Work function and density of states near the Fermi level of selected films with (101) faces

Here are work function and density of states near the Fermi level of 12 films with (101) faces. Every number comes from an r2SCAN calculation in VASP 6.6.1. The input structures are PBE-relaxed.

```json
[
  {"crystal": "LaCuSbO(101)", "crystal structure": "P4/nmm", "film": "7.6 Å", "work function (eV)": 2.464, "DOS within 0.2 eV of the Fermi level (states/eV per atom)": 0.326},
  {"crystal": "Ta2Ni(101)", "crystal structure": "I4/mcm", "film": "5.8 Å", "work function (eV)": 4.201, "DOS within 0.2 eV of the Fermi level (states/eV per atom)": 1.084},
  {"crystal": "SrCo2As2(101)", "crystal structure": "I4/mmm", "film": "11.1 Å", "work function (eV)": 4.310, "DOS within 0.2 eV of the Fermi level (states/eV per atom)": 0.763},
  {"crystal": "LaCo2Ge2(101)", "crystal structure": "I4/mmm", "film": "3.8 Å", "work function (eV)": 4.317, "DOS within 0.2 eV of the Fermi level (states/eV per atom)": 0.418},
  {"crystal": "TiSb2(101)", "crystal structure": "I4/mcm", "film": "4.4 Å", "work function (eV)": 4.597, "DOS within 0.2 eV of the Fermi level (states/eV per atom)": 0.919},
  {"crystal": "NiMo(101)", "crystal structure": "P4/nmm", "film": "10.9 Å", "work function (eV)": 4.840, "DOS within 0.2 eV of the Fermi level (states/eV per atom)": 1.150},
  {"crystal": "MoGe2(101)", "crystal structure": "I4/mmm", "film": "6.2 Å", "work function (eV)": 4.857, "DOS within 0.2 eV of the Fermi level (states/eV per atom)": 0.731},
  {"crystal": "TlCu2Te2(101)", "crystal structure": "I4/mmm", "film": "11.7 Å", "work function (eV)": 5.092, "DOS within 0.2 eV of the Fermi level (states/eV per atom)": 0.419},
  {"crystal": "NiRuSi4(101)", "crystal structure": "P4/mmm", "film": "6.4 Å", "work function (eV)": 5.130, "DOS within 0.2 eV of the Fermi level (states/eV per atom)": 0.418},
  {"crystal": "Ca3Cu2Cl2O4(101)", "crystal structure": "I4/mmm", "film": "3.8 Å", "work function (eV)": 5.231, "DOS within 0.2 eV of the Fermi level (states/eV per atom)": 0.284},
  {"crystal": "PtW(101)", "crystal structure": "P4/mmm", "film": "11.4 Å", "work function (eV)": 5.258, "DOS within 0.2 eV of the Fermi level (states/eV per atom)": 0.907},
  {"crystal": "CuO(101)", "crystal structure": "P4_2/mmc", "film": "10.3 Å", "work function (eV)": 5.570, "DOS within 0.2 eV of the Fermi level (states/eV per atom)": 0.589}
]
```

Knowing the work function of a crystal here tells you little about its density of states near the Fermi level. Mean density of states near the Fermi level: 0.404 states/eV per atom for the 4 crystals that contain copper, 0.799 states/eV per atom for the remaining ones.